**Formation energy and volume per atom in crystals of three elements**

This table covers 19 crystals of three elements. Its columns give the formation energy and volume per atom. The numbers come from MACE-MPA-0+D3(BJ) calculations run in MACE. The mean atomic mass is not a calculated result. It follows directly from the chemical formula.

| crystal | structure | formation energy (eV/atom) | mean atomic mass (u) | volume per atom (Å³) |
|---|---|---|---|---|
| ZrHf4Se10 | C2/m | -1.374 | 106.33 | 24.02 |
| InAlSb2 | F-43m | -0.049 | 96.33 | 31.64 |
| Hg2TeO3 | Pma2 | -0.770 | 96.13 | 20.82 |
| Mg4I5Br3 | Cm | -1.537 | 80.95 | 31.80 |
| HfSO | P2_13 | -2.790 | 75.52 | 14.93 |
| Ga2SbP | Pmc2_1 | -0.238 | 73.05 | 24.22 |
| Lu2MgS4 | spinel | -2.023 | 71.78 | 22.91 |
| TaNO | P2_1/c | -2.114 | 70.32 | 10.67 |
| HfSnO4 | P2_12_12 | -2.820 | 60.20 | 12.16 |
| CdSnO3 | R-3 | -1.673 | 55.82 | 13.23 |
| LaYO3 | C2/m | -3.691 | 55.16 | 14.95 |
| ZnSnO2 | Imma | -1.321 | 54.02 | 17.17 |
| HfTiO4 | P2/c | -3.479 | 48.39 | 12.79 |
| In2Si2O7 | C2/m | -2.476 | 36.16 | 12.22 |
| ZrTiO4 | P2_1/c | -3.344 | 33.85 | 11.73 |
| MgZnO2 | Pmc2_1 | -2.218 | 30.42 | 11.96 |
| Mg3TeO6 | R-3 | -2.390 | 29.65 | 11.07 |
| LiGaO2 | Pna2_1 | -2.232 | 27.17 | 10.92 |
| GeC2O6 | C2 | -1.286 | 21.41 | 9.44 |

A pattern appears when we sort by volume per atom. As the volume per atom becomes larger, the mean atomic mass mostly becomes higher. Some crystals may break the pattern. Be careful with this trend. For In2Si2O7, the volume per atom is 12.22 Å³ and the mean atomic mass is 36.16 u. For TaNO, the volume per atom is 10.67 Å³ and the mean atomic mass is 70.32 u. Here the larger volume per atom comes with a mean atomic mass that is lower. Which crystal has the largest volume per atom? The answer is Mg4I5Br3, with 31.80 Å³. The smallest volume per atom is found for GeC2O6, with 9.44 Å³. Some crystals contain oxygen. There are 14 of them. On average, their volume per atom is 13.15 Å³. For the others, the average is 26.92 Å³.